### Mean nearest-neighbour distance, formation energy, density of states near the Fermi level and density for a set of crystals that contain vanadium

Calculations with r2SCAN, carried out in VASP 6.6.1, provide the mean nearest-neighbour distance, formation energy, density of states near the Fermi level and density of the 12 crystals that contain vanadium listed in the table below.

```
crystal	structure	mean nearest-neighbour distance (Å)	formation energy (eV/atom)	DOS within 0.2 eV of the Fermi level (states/eV per atom)	density (g/cm³)
Ca2ScVO6	P4/mmm	2.0477	-3.09	0.085	3.78
VAl	Cmmm	2.6415	-0.29	0.576	4.61
TiVSi2	Pmmm	2.5484	-0.41	0.646	4.74
Ti5V	P-62m	2.8051	0.08	1.373	4.82
ZrV2MoSi4	Pmm2	2.5566	-0.25	0.566	5.65
Zr3VC2N2	R3m	2.2315	-1.33	0.344	6.71
TaNb2VN4	P3m1	2.1794	-1.33	0.093	9.53
TaNbVN3	P3m1	2.1619	-1.09	0.579	10.01
TaVCN	P4/mmm	2.1389	-0.86	0.534	10.74
Hf2VWC4	C2/m	2.1874	-0.71	0.355	12.12
Ta4VC5	C2/m	2.1638	-0.69	0.327	12.82
HfVIr6	Fm-3m	2.7441	-0.69	0.496	19.64
```

Of the crystals in the table, Ti5V has the highest density of states near the Fermi level (1.373 states/eV per atom) and Ca2ScVO6 the lowest (0.085 states/eV per atom). In most cases, a higher density of states near the Fermi level is accompanied by a higher formation energy. The tendency does not hold for TaNbVN3 and Ta4VC5. The density of states near the Fermi level is 0.579 states/eV per atom for TaNbVN3 and 0.327 states/eV per atom for Ta4VC5, but the formation energy of TaNbVN3, -1.09 eV/atom, is lower than the -0.69 eV/atom of Ta4VC5.